### Comparing electron affinity, band gap and ionisation energy across films that contain oxygen

The table lists 9 films that contain oxygen together with their electron affinity, band gap and ionisation energy. All values were calculated with PBEsol in SIESTA 5.4.2. The atomic positions and cell shapes had already been relaxed with LDA. The present calculations start from those structures.

<table>
<tr><th>crystal</th><th>crystal structure</th><th>film</th><th>electron affinity (eV)</th><th>band gap (eV)</th><th>ionisation energy (eV)</th></tr>
<tr><td>HfSiO4(110)</td><td>I4_1/amd</td><td>9.2 Å</td><td>3.22</td><td>4.6</td><td>7.78</td></tr>
<tr><td>TaNbO5(100)</td><td>Pmn2_1</td><td>3.8 Å</td><td>3.84</td><td>2.6</td><td>6.48</td></tr>
<tr><td>NaNbO3(11-20)</td><td>R3c</td><td>10.8 Å</td><td>3.83</td><td>2.5</td><td>6.35</td></tr>
<tr><td>YTaO4(010)</td><td>P2/c</td><td>5.4 Å</td><td>2.77</td><td>4.7</td><td>7.49</td></tr>
<tr><td>ScInO3(0001)</td><td>R-3</td><td>14.2 Å</td><td>3.06</td><td>3.1</td><td>6.19</td></tr>
<tr><td>MgSiO3(001)</td><td>Pnma</td><td>4.8 Å</td><td>2.43</td><td>3.6</td><td>6.00</td></tr>
<tr><td>ZrSiO4(110)</td><td>I4_1/amd</td><td>4.6 Å</td><td>3.70</td><td>4.0</td><td>7.68</td></tr>
<tr><td>TiO2(110)</td><td>P4_2/mnm</td><td>9.7 Å</td><td>5.86</td><td>1.4</td><td>7.28</td></tr>
<tr><td>Al2O3(001)</td><td>C2/m</td><td>16.3 Å</td><td>3.71</td><td>3.0</td><td>6.68</td></tr>
</table>

For the band gap, the two ends of the range are YTaO4(010) and TiO2(110). YTaO4(010) sits at the top with 4.7 eV, and TiO2(110) sits at the bottom with 1.4 eV. Compare the columns for electron affinity and band gap. Where the electron affinity is larger, the band gap is mostly smaller.

Not every pair fits. Compare HfSiO4(110) (electron affinity 3.22 eV, band gap 4.6 eV) with MgSiO3(001) (electron affinity 2.43 eV, band gap 3.6 eV). The electron affinity is larger for HfSiO4(110), and yet the band gap is larger. The same kind of exception appears for ZrSiO4(110) and ScInO3(0001). Although ZrSiO4(110) has the larger electron affinity of the two (3.70 eV against 3.06 eV), its band gap of 4.0 eV is larger than that of ScInO3(0001), which is 3.1 eV.